We calculated the densities of states near the Fermi level of 9 crystals that contain bismuth. The method was r2SCAN+D4, and the program was VASP 6.6.1. The crystal structures were relaxed beforehand with PBE+D3(BJ). The mean atomic mass in the table comes from the formula alone. No calculation was needed for it.

```
crystal	structure	mean atomic mass (u)	DOS within 0.2 eV of the Fermi level (states/eV per atom)
BiSe	P2_1/c	143.98	0.36
BiSe	rock salt	143.98	0.73
AuBiH4	Cmmm	68.33	0.23
AuBiNF	P3m1	109.74	0.38
InBiNF	P3m1	89.20	0.16
Bi2TeO2	R-3m	115.51	0.14
AuBiSeS	R3m	129.25	0.23
BiSbTe4	P-6m2	140.19	0.67
BiSe	wurtzite	143.98	0.68
```

There is a tendency for mean atomic mass and density of states near the Fermi level to move in the same direction. Crystals with a higher mean atomic mass mostly show a higher density of states near the Fermi level. The trend does not hold for Bi2TeO2 and AuBiH4. Bi2TeO2 has a higher mean atomic mass than AuBiH4 (115.51 u and 68.33 u). Its density of states near the Fermi level of 0.14 states/eV per atom is still lower than the 0.23 states/eV per atom of AuBiH4. Of all crystals listed, BiSe (rock salt) has the highest density of states near the Fermi level (0.73 states/eV per atom). Bi2TeO2 has the lowest density of states near the Fermi level (0.14 states/eV per atom).